## Results for crystals of three elements: elastic constant C13 and longitudinal speed of sound

Using LAMMPS 22 Jul 2025 with Stillinger-Weber, I calculated the elastic constant C13 and longitudinal speed of sound of 14 crystals of three elements, as listed below.

```
crystal    structure  C13 (GPa)  longitudinal speed of sound (km/s)
Zn3TeS2         P3m1      68.99                                5.75
Zn7Se3S4         R3m      60.16                                5.14
Zn5Te2Se3        R3m      47.65                                4.73
Zn2TeSe        P-4m2      57.49                                4.64
Zn5Te3Se2      I-4m2      53.94                                4.45
ZnCdSe2          R3m      34.60                                4.25
Cd3TeS2         P3m1      31.18                                4.19
Zn5Te4Se       I-4m2      46.70                                4.03
Cd6Te5S        P-4m2      33.88                                3.60
HgCdSe2         P3m1      33.35                                3.49
Hg5SeS4        I-4m2      53.13                                3.49
Cd5HgTe6        P3m1      27.61                                3.30
Cd4HgTe5         I-4      32.90                                3.27
Hg3TeSe2        P3m1      34.39                                2.91
```

There was a general tendency for a higher elastic constant C13 to go with a higher longitudinal speed of sound. This did not hold for Hg3TeSe2 compared with Cd3TeS2. With a higher elastic constant C13 of 34.39 GPa against 31.18 GPa, Hg3TeSe2 still had a lower longitudinal speed of sound, 2.91 km/s against 4.19 km/s. Hg5SeS4 and ZnCdSe2 broke the trend as well: Hg5SeS4 had the higher elastic constant C13 (53.13 GPa against 34.60 GPa), yet its longitudinal speed of sound was lower than that of ZnCdSe2 (3.49 km/s against 4.25 km/s).